Below, 8 crystals that contain chromium are listed together with their degree of spin polarisation near the Fermi level and net spin moment per atom. All values were computed in the unnamed code with r2SCAN+rVV10.

```
crystal,degree of spin polarisation (%),net moment per atom (μB)
Nb4CrCN4 (R3m),6.70,0.248
CrIn2F4 (I4/mmm),36.32,0.526
CrGa2S4 (P-3m1),76.84,0.550
TaCrC2 (P4/mmm),22.73,0.617
Cr2AlN (P6_3/mmc),16.10,1.121
CrN (rock salt),83.49,1.463
Mn3Zn2Cr3C2 (P-4m2),23.53,1.716
Mn3Zn2Cr3C2 (P4mm),8.58,1.721
```

Among these crystals, CrN has the highest degree of spin polarisation near the Fermi level (83.49 %) and Nb4CrCN4 the lowest degree of spin polarisation near the Fermi level (6.70 %). The net spin moment per atom shows no systematic dependence on the degree of spin polarisation near the Fermi level for these crystals. The 4 crystals that contain carbon have a mean degree of spin polarisation near the Fermi level of 15.38 %, compared with 53.19 % for the others.